We calculated the effective hole mass, effective electron mass and band gap of 6 crystals with the zinc-blende structure. The method was AM05. The program was Elk. The results are collected in the table below. Before these calculations, the structures were relaxed. The method used for that step was r2SCAN. Keep in mind that AM05 tends to give band gaps that are too small. Measured band gaps are usually larger.

| crystal | hole mass (mₑ) | electron mass (mₑ) | band gap (eV) |
|---|---|---|---|
| CuCl | 0.789 | 0.22 | 0.617 |
| CuI | 0.400 | 0.15 | 1.168 |
| CuBr | 0.431 | 0.13 | 0.493 |
| AlP | 0.347 | 0.32 | 1.528 |
| AlSb | 0.174 | 0.32 | 1.231 |
| AlAs | 0.237 | 0.32 | 1.417 |

Consider CuCl 0.22 mₑ, CuBr 0.13 mₑ, CuI 0.15 mₑ. From one crystal to the next, one element moves down its group. The effective electron mass goes up at some steps and down at others. The effective electron mass and the band gap tend to move together. Where the effective electron mass is larger, the band gap is usually larger too. A few crystals may not follow this. Take CuCl and CuI as a counterexample. Their effective electron mass values are 0.22 mₑ and 0.15 mₑ. Their band gap values are 0.617 eV and 1.168 eV. So CuCl has the larger effective electron mass, but its band gap is smaller. The table contains 3 crystals that contain copper. For these, the mean effective electron mass comes to 0.17 mₑ. For all others it comes to 0.32 mₑ.